This table reports calculated elastic constant C13, bulk modulus and minimum optical phonon frequency for 10 crystals of space group P3m1. All values come from PET-OMAD-S calculations performed in UPET.

```json
[
  {"crystal": "Hf2TiC2N", "C13 (GPa)": 136.73, "bulk modulus (GPa)": 239.44, "min. optical phonon at Γ (cm⁻¹)": 117.00},
  {"crystal": "AlGa2BN4", "C13 (GPa)": 118.18, "bulk modulus (GPa)": 210.81, "min. optical phonon at Γ (cm⁻¹)": 111.95},
  {"crystal": "GaB3As2N2", "C13 (GPa)": 62.95, "bulk modulus (GPa)": 169.16, "min. optical phonon at Γ (cm⁻¹)": 104.57},
  {"crystal": "Mg2HgAsP", "C13 (GPa)": 35.84, "bulk modulus (GPa)": 60.06, "min. optical phonon at Γ (cm⁻¹)": 90.26},
  {"crystal": "CdZnS2", "C13 (GPa)": 46.12, "bulk modulus (GPa)": 66.12, "min. optical phonon at Γ (cm⁻¹)": 53.86},
  {"crystal": "HfTa2SiC4", "C13 (GPa)": 156.75, "bulk modulus (GPa)": 190.74, "min. optical phonon at Γ (cm⁻¹)": 51.98},
  {"crystal": "GeSn2Te2Se", "C13 (GPa)": 28.12, "bulk modulus (GPa)": 37.93, "min. optical phonon at Γ (cm⁻¹)": 43.56},
  {"crystal": "AlInSbAs", "C13 (GPa)": 28.93, "bulk modulus (GPa)": 51.64, "min. optical phonon at Γ (cm⁻¹)": 43.13},
  {"crystal": "Mg3Zn3TeS5", "C13 (GPa)": 38.13, "bulk modulus (GPa)": 58.45, "min. optical phonon at Γ (cm⁻¹)": 27.82},
  {"crystal": "Ag9Au5", "C13 (GPa)": 97.33, "bulk modulus (GPa)": 131.33, "min. optical phonon at Γ (cm⁻¹)": 14.71}
]
```

In the majority of cases, the crystals of higher elastic constant C13 are also those of higher bulk modulus. HfTa2SiC4 and Hf2TiC2N go against this tendency. HfTa2SiC4 has the higher elastic constant C13 of the two (156.75 GPa against 136.73 GPa). Yet its bulk modulus is lower: 190.74 GPa against 239.44 GPa. Crystals that contain arsenic, 3 in number, show a mean elastic constant C13 of 42.57 GPa, while the others show 88.77 GPa.